Density of states near the Fermi level and mean nearest-neighbour distance in films that contain tungsten

This table gives calculated values of the density of states near the Fermi level and mean nearest-neighbour distance for 11 films that contain tungsten. The calculations were carried out with PBE in VASP 6.6.1.

| crystal | crystal structure | film | DOS within 0.2 eV of the Fermi level (states/eV per atom) | mean nearest-neighbour distance (Å) |
|---|---|---|---|---|
| TaNb2W2Mo(010) | – | 9 Å, Ta at the surface | 0.9 | 2.7363 |
| NbW2(001) | I4/mmm | 14.5 Å | 1.2 | 2.7234 |
| W7Mo2(001) | – | 14 Å, Mo at the surface | 0.7 | 2.7052 |
| W4Mo(010) | Fmmm | 6.7 Å | 0.9 | 2.6918 |
| WMo(110) | – | 9 Å, W at the surface | 0.8 | 2.6886 |
| Li2Mg5W7(100) | – | 12 Å, Li at the surface | 0.7 | 2.6722 |
| TaWMo(100) | Fmm2 | 8.0 Å | 1.0 | 2.6287 |
| WMoSb2(11-20) | P-6m2 | 7.1 Å | 0.7 | 2.5424 |
| W3P2N(100) | – | 9 Å, N at the surface | 0.6 | 2.2304 |
| ZrHfWN3(010) | Imm2 | 4.5 Å | 0.3 | 2.1683 |
| NbWO4(010) | Cmmm | 7.1 Å | 0.5 | 1.9647 |

The largest mean nearest-neighbour distance in the table belongs to TaNb2W2Mo(010) (2.7363 Å), while NbWO4(010) has the smallest (1.9647 Å). In general, the mean nearest-neighbour distance is larger where the density of states near the Fermi level is higher, with some exceptions. The comparison of TaWMo(100) with W7Mo2(001) runs against this pattern. Although TaWMo(100) has a higher density of states near the Fermi level (1.0 states/eV per atom versus 0.7 states/eV per atom), its mean nearest-neighbour distance of 2.6287 Å is smaller than that of W7Mo2(001) (2.7052 Å).